### Calculated minimum direct gap and maximum zone-centre phonon frequency without LO shift of crystals of space group P4/mmm

In the table, 15 crystals of space group P4/mmm are listed together with their minimum direct gap and maximum zone-centre phonon frequency without LO shift, obtained from PBEsol calculations performed in VASP 6.6.1. The mean atomic mass in the table is not a calculated result but follows from the chemical formula.

| crystal | mean atomic mass (u) | minimum direct gap (eV) | max. phonon at Γ, no LO shift (cm⁻¹) |
|---|---|---|---|
| Ca2HfSnO6 | 47.34 | 3.232 | 832 |
| Cs2ScAgCl6 | 63.13 | 2.308 | 351 |
| CsLiNb2O6 | 42.17 | 1.489 | 806 |
| CaMg2PN | 26.73 | 0.248 | 557 |
| KN3 | 20.28 | 3.544 | 2212 |
| BaSrHfSnO6 | 61.81 | 2.209 | 788 |
| CsRbI2 | 118.04 | 3.460 | 74 |
| K3BaSe2Br | 70.35 | 1.015 | 140 |
| Cs2LiBiCl6 | 69.44 | 1.311 | 256 |
| CaZr2SnO6 | 43.72 | 2.663 | 789 |
| Rb2PtCl4 | 72.55 | 1.958 | 332 |
| NaTlCl2 | 74.57 | 3.103 | 186 |
| Ba4Zr3SnO12 | 56.68 | 3.040 | 722 |
| LuMgNO | 57.32 | 0.734 | 523 |
| CsLaSn2O6 | 60.52 | 1.392 | 698 |

When the crystals are compared in pairs, the one with the higher maximum zone-centre phonon frequency without LO shift usually has the lower mean atomic mass. This does not hold for Ca2HfSnO6 compared with CaMg2PN. With a higher maximum zone-centre phonon frequency without LO shift, 832 cm⁻¹ versus 557 cm⁻¹, Ca2HfSnO6 nonetheless has a higher mean atomic mass, 47.34 u versus 26.73 u. Similarly, the results for BaSrHfSnO6 and LuMgNO do not fit the tendency. With 788 cm⁻¹ and 523 cm⁻¹, respectively, the maximum zone-centre phonon frequency without LO shift is higher for BaSrHfSnO6, but the mean atomic mass of BaSrHfSnO6, 61.81 u, is higher than that of LuMgNO, 57.32 u. Some of these crystals exist only on paper, and calculations of this kind do not indicate whether the others can be made.